Maximum shift of a host atom, outward shift of the neighbours and defect formation energy in a set of point defects in crystals that contain cadmium

In the following table I have gathered the maximum shift of a host atom, outward shift of the neighbours and defect formation energy of 11 point defects in crystals that contain cadmium, which were obtained from PBE calculations carried out in VASP.

```
crystal,crystal structure,defect,max. shift of a host atom (Å),mean outward shift of neighbours (Å),defect formation energy (eV)
MgZn2Cd3S6,P3m1,"Mg-on-S antisite (site 4 of 6), cell of 36 atoms",1.503,0.91,5.54
In2CdS4,spinel,"In vacancy, cell of 27 atoms",0.860,0.45,5.22
Zn2CdS3,R3,"Cd vacancy (site 2 of 2), cell of 23 atoms",0.134,-0.12,3.78
In2CdO4,spinel,"O vacancy, cell of 27 atoms",0.336,-0.07,3.53
Cd4Se3S,P-43m,"Cd vacancy, cell of 31 atoms",0.187,-0.14,3.48
Cd8TeSe7,Cm,"Cd vacancy (site 7 of 8), cell of 31 atoms",0.217,-0.13,3.24
CdSnTeSe,R3m,"Sn-on-Te antisite, cell of 28 atoms",0.289,-0.05,1.26
MgZnCd2Te4,Cm,"Cd-on-Mg antisite, cell of 32 atoms",0.049,0.04,0.81
CdSe,rock salt,"Se vacancy, cell of 31 atoms",0.118,0.12,0.24
MgZn2CdS4,P3m1,"Zn-on-Cd antisite, cell of 32 atoms",0.169,-0.15,-0.42
Zn3CdS4,P-43m,"Zn-on-Cd antisite, cell of 32 atoms",0.154,-0.15,-0.43
```

Of all the crystals in the table, the Mg-on-S antisite in MgZn2Cd3S6 has the highest defect formation energy at 5.54 eV, while the Zn-on-Cd antisite in Zn3CdS4 has the lowest defect formation energy at −0.43 eV. The maximum shift of a host atom and the defect formation energy appear to be linked, since a larger maximum shift of a host atom generally comes with a higher defect formation energy in this set. One exception can be seen when comparing the Sn-on-Te antisite in CdSnTeSe with the Cd vacancy in Zn2CdS3. Although the Sn-on-Te antisite in CdSnTeSe has the larger maximum shift of a host atom (0.289 Å against 0.134 Å), its defect formation energy of 1.26 eV is lower than that of the Cd vacancy in Zn2CdS3, which is 3.78 eV.